# Point defects in crystals that contain silicon compared by defect formation energy and outward shift of the neighbours

Here we collect 9 point defects in crystals that contain silicon and list their defect formation energy and outward shift of the neighbours. All values were calculated with SevenNet-l3i5+D3(BJ), using SevenNet.

```
crystal     crystal structure                                               defect  defect formation energy (eV)  mean outward shift of neighbours (Å)
Si3SnC4                  P3m1    Sn-on-Si antisite (site 1 of 3), cell of 32 atoms                           2.5                                 0.176
Si2GeN4                P2_1/m           Si vacancy (site 1 of 2), cell of 27 atoms                          11.5                                 0.132
SiGe5N8                    Pm            N vacancy (site 6 of 8), cell of 27 atoms                           2.8                                 0.119
HfSiO4               I4_1/amd                  Si-on-Hf antisite, cell of 36 atoms                           7.0                                -0.045
SiSnSe2S2                  Pm  S vacancy (next to 2 Si and 1 Sn), cell of 23 atoms                           1.0                                -0.072
Sc2Ga2SiO8               C2/m                  Ga-on-Sc antisite, cell of 39 atoms                           3.8                                -0.111
ZrSiO4                   Imm2                         Si vacancy, cell of 35 atoms                          13.1                                -0.186
Si6GeC5                  P31m     C-on-Si antisite (site 1 of 3), cell of 36 atoms                           3.7                                -0.260
SiO2                    I-42d                          O vacancy, cell of 23 atoms                           5.2                                -0.311
```

Of all the crystals listed, the Sn-on-Si antisite in Si3SnC4 has the largest outward shift of the neighbours (0.176 Å) and the O vacancy in SiO2 the smallest (-0.311 Å). In this table there is no clear relation between outward shift of the neighbours and defect formation energy.

We consider only neutral defects, with energies given for exchange of atoms with the pure elements.